## Point defects in crystals that contain phosphorus: maximum gap near the Fermi level and maximum atomic spin moment

The table lists the maximum gap near the Fermi level and maximum atomic spin moment of 6 point defects in crystals that contain phosphorus. All values were calculated with PBE in Quantum ESPRESSO 7.5.

```json
[
  {"crystal": "Fe3PO7", "crystal structure": "R3m", "defect": "Cu interstitial, cell of 34 atoms", "max. gap near the Fermi level (eV)": 0.308, "max. spin moment of an atom (μB)": 3.7},
  {"crystal": "Ga4In2As5P", "crystal structure": "Pm", "defect": "Ti-doped, cell of 24 atoms", "max. gap near the Fermi level (eV)": 0.305, "max. spin moment of an atom (μB)": 0.6},
  {"crystal": "BaSr2P2O8", "crystal structure": "R-3m", "defect": "Sr vacancy, cell of 25 atoms", "max. gap near the Fermi level (eV)": 5.225, "max. spin moment of an atom (μB)": 0.2},
  {"crystal": "Al2AsP", "crystal structure": "R3m", "defect": "Al-on-As antisite, +1.2% biaxial strain in the (0001) plane, cell of 28 atoms", "max. gap near the Fermi level (eV)": 0.448, "max. spin moment of an atom (μB)": 0.2},
  {"crystal": "B4P3N", "crystal structure": "Pmm2", "defect": "B interstitial, cell of 33 atoms", "max. gap near the Fermi level (eV)": 0.705, "max. spin moment of an atom (μB)": 0.2},
  {"crystal": "Sr3P2O8", "crystal structure": "R-3m", "defect": "Sr vacancy (10-fold site), cell of 51 atoms", "max. gap near the Fermi level (eV)": 5.531, "max. spin moment of an atom (μB)": 0.2}
]
```

The Sr vacancy in Sr3P2O8 has the largest maximum gap near the Fermi level in the table, 5.531 eV. The smallest maximum gap near the Fermi level belongs to Ti-doped Ga4In2As5P, with 0.305 eV. The maximum gap near the Fermi level and the maximum atomic spin moment mostly move in opposite ways. A crystal with a larger maximum gap near the Fermi level usually has a smaller maximum atomic spin moment. The trend fails for the Cu interstitial in Fe3PO7 and Ti-doped Ga4In2As5P. Their maximum gap near the Fermi level values are 0.308 eV and 0.305 eV. Their maximum atomic spin moment values are 3.7 μB and 0.6 μB. The maximum atomic spin moment of the Cu interstitial in Fe3PO7 is larger, although its maximum gap near the Fermi level is larger. The Cu interstitial in Fe3PO7 and Ti-doped Ga4In2As5P have nearly the same maximum gap near the Fermi level, 0.308 eV and 0.305 eV. Their maximum atomic spin moment differs clearly: 3.7 μB against 0.6 μB. On average, the maximum gap near the Fermi level is 3.688 eV for the crystals that contain oxygen, of which there are 3. It is 0.486 eV for the rest.